# Computed maximum shift of a host atom and defect formation energy for a set of point defects in crystals that contain caesium

The 11 point defects in crystals that contain caesium considered here were each calculated with MACE-MPA-0, using MACE 0.3.16, and their maximum shift of a host atom and defect formation energy are collected in the table.

```
crystal,crystal structure,defect,max. shift of a host atom (Å),defect formation energy (eV)
Cs2MoCl6,Fm-3m,"Cl interstitial, cell of 37 atoms",2.05,0.7
Cs2Se5,P2_12_12_1,"Cs vacancy (9-fold site), cell of 27 atoms",0.47,2.6
Cs4PtIrF12,P-3m1,"H interstitial, cell of 37 atoms",0.63,-0.3
CsMn2P2,I4/mmm,"P interstitial, cell of 26 atoms",2.54,0.8
CsYO2,P6_3/mmc,"O vacancy, cell of 31 atoms",0.15,6.1
Cs2HgPdI6,I4/mmm,"Hg-on-Pd antisite, cell of 40 atoms",0.23,0.0
CsMnI3,P6_3/mmc,"I vacancy, cell of 29 atoms",0.37,1.6
Cs3RbCl4,Cmmm,"Cl interstitial, cell of 33 atoms",2.00,0.5
Cs2SnI6,Fm-3m,"Ne interstitial, cell of 37 atoms",0.02,0.1
CsHg2,cubic Laves,"Cs vacancy, cell of 23 atoms",1.00,-0.6
CsRbH2,P4/mmm,"Rb-on-Cs antisite, cell of 32 atoms",0.07,0.1
```

Taken across the table, defect formation energy and maximum shift of a host atom vary without any evident pattern between them. With a defect formation energy of 6.1 eV, the O vacancy in CsYO2 stands at the top of the set. The Cs vacancy in CsHg2 stands at the bottom, with -0.6 eV.

The defects are neutral, and their energies refer to atoms exchanged with the pure elements.